## The density and density of states near the Fermi level of crystals that contain niobium

Below are calculated values for 11 crystals that contain niobium. The table gives the density and density of states near the Fermi level, computed with r2SCAN in VASP. The formula alone gives the mean atomic mass. No calculation was needed for it. Whether every crystal in this list can be made is not shown by these calculations. Some are known only on paper.

| crystal | density (g/cm³) | DOS within 0.2 eV of the Fermi level (states/eV per atom) | mean atomic mass (u) |
|---|---|---|---|
| RbNb2O5 (Cmmm) | 5.716 | 0.214 | 43.9 |
| Ti2Nb3N5 (C2/m) | 7.202 | 0.408 | 44.4 |
| KNbS3 (cubic perovskite) | 3.312 | 0.381 | 45.6 |
| ZrNb2MoN4 (P3m1) | 8.110 | 0.308 | 53.6 |
| NbMoN2 (R-3m) | 8.624 | 0.671 | 54.2 |
| Nb3Mo3C4 (P4mm) | 8.295 | 0.459 | 61.5 |
| TaNbWSi6 (I4mm) | 8.155 | 0.214 | 69.6 |
| Ta2Nb3C5 (R-3m) | 10.377 | 0.357 | 70.1 |
| Ta3NbO5 (Cm) | 11.188 | 0.304 | 79.5 |
| NbAl2Ir (I-4m2) | 9.170 | 0.574 | 84.8 |
| Ta3Nb3C2N (P3) | 11.544 | 0.315 | 95.5 |

No clear link between the density and the density of states near the Fermi level appears in these results. With almost equal densities (8.295 g/cm³ and 8.155 g/cm³), Nb3Mo3C4 and TaNbWSi6 still differ clearly in density of states near the Fermi level: 0.459 states/eV per atom against 0.214 states/eV per atom. The 3 crystals that contain molybdenum have a mean density of states near the Fermi level of 0.479 states/eV per atom. The others have a mean of 0.346 states/eV per atom.